Calculated values of net spin moment per atom outside the frozen 4f shells and formation energy across crystals of space group I4_1/amd

We compute the net spin moment per atom outside the frozen 4f shells and formation energy of 6 crystals of space group I4_1/amd with PBE, using VASP 6.6.1, and collect the results in the table below. Unlike the other columns, the mean atomic mass is not a calculated result. It follows from the formula alone.

```
crystal     net moment per atom, without frozen 4f (μB)  formation energy (eV/atom)  mean atomic mass (u)
SmCo9Si2                                          0.773                       -0.30                    61
DyFe8NiSi2                                        1.324                       -0.26                    60
ErCo9Ge2                                          0.836                       -0.16                    70
PrMnCo8Ge2                                        1.008                       -0.15                    68
SmNi9Pb2                                          0.002                        0.03                    91
HoCoNi8Pb2                                        0.147                        0.08                    92
```

A higher mean atomic mass mostly goes with a smaller net spin moment per atom outside the frozen 4f shells in this set. The trend does not hold for ErCo9Ge2 and SmCo9Si2. Although the mean atomic mass of ErCo9Ge2 is higher (70 u against 61 u), its net spin moment per atom outside the frozen 4f shells is larger (0.836 μB against 0.773 μB). SmCo9Si2 and DyFe8NiSi2 have nearly the same mean atomic mass (61 u and 60 u) but clearly different net spin moment per atom outside the frozen 4f shells (0.773 μB and 1.324 μB). With 1.324 μB, DyFe8NiSi2 reaches the largest net spin moment per atom outside the frozen 4f shells of the set. SmNi9Pb2 marks the other end with 0.002 μB.